## Calculated density, lattice parameter a and formation energy for crystals of space group Fd-3m that contain sulfur

We ran PBEsol calculations in VASP 6.6.1 on 14 crystals of space group Fd-3m that contain sulfur, and the table shows the resulting density, lattice parameter a and formation energy. While the other values are calculated, the mean atomic mass is read off from the composition given by the formula.

| crystal | density (g/cm³) | mean atomic mass (u) | a (Å) | formation energy (eV/atom) |
|---|---|---|---|---|
| Fe3S4 | 4.951 | 42 | 9.26 | -0.488 |
| CrS2 | 3.837 | 39 | 9.30 | -0.560 |
| Ni3S4 | 5.013 | 43 | 9.31 | -0.475 |
| MnS2 | 3.880 | 40 | 9.34 | -0.587 |
| TiS2 | 3.351 | 37 | 9.61 | -1.335 |
| HfS2 | 6.091 | 81 | 10.19 | -1.599 |
| ZrS2 | 3.783 | 52 | 10.29 | -1.574 |
| SnS2 | 4.376 | 61 | 10.35 | -0.432 |
| NaSnS2 | 3.981 | 51 | 11.12 | -0.721 |
| PbSnS2 | 6.574 | 98 | 11.64 | -0.502 |
| RbOs2S6 | 5.171 | 73 | 11.91 | -0.114 |
| Y2Mn2S7 | 4.014 | 47 | 11.92 | -1.202 |
| Pb2SeS | 8.067 | 131 | 12.01 | -0.544 |
| CsW2S6 | 4.740 | 77 | 12.48 | -0.455 |

There is a general tendency for the density to be higher in crystals whose mean atomic mass is higher, with some exceptions. The tendency does not hold for ZrS2 and Fe3S4. Although the mean atomic mass of ZrS2 is higher (52 u against 42 u), its density is lower than that of Fe3S4 (3.783 g/cm³ against 4.951 g/cm³).

Density is the mean atomic mass divided by the volume per atom, so the lower density of ZrS2 compared with Fe3S4, despite its heavier atoms, comes down to space: 22.7 Å³ per atom for ZrS2 against 14.2 Å³ for Fe3S4. SnS2 and Ni3S4 also go against the tendency. The mean atomic mass of SnS2 is higher at 61 u, compared with 43 u for Ni3S4, but its density is lower, 4.376 g/cm³ against 5.013 g/cm³. The comparison between SnS2 and Ni3S4 shows that heavier atoms do not guarantee a higher density. In SnS2 the volume per atom is 23.1 Å³ against 14.4 Å³, which is enough to make it the less dense crystal, as density is mean atomic mass over volume per atom. The density ranges from 3.351 g/cm³ for TiS2 up to 8.067 g/cm³ for Pb2SeS. The series TiS2 3.351 g/cm³, ZrS2 3.783 g/cm³, HfS2 6.091 g/cm³ replaces one element by the next heavier one in its group, and the density increases each time.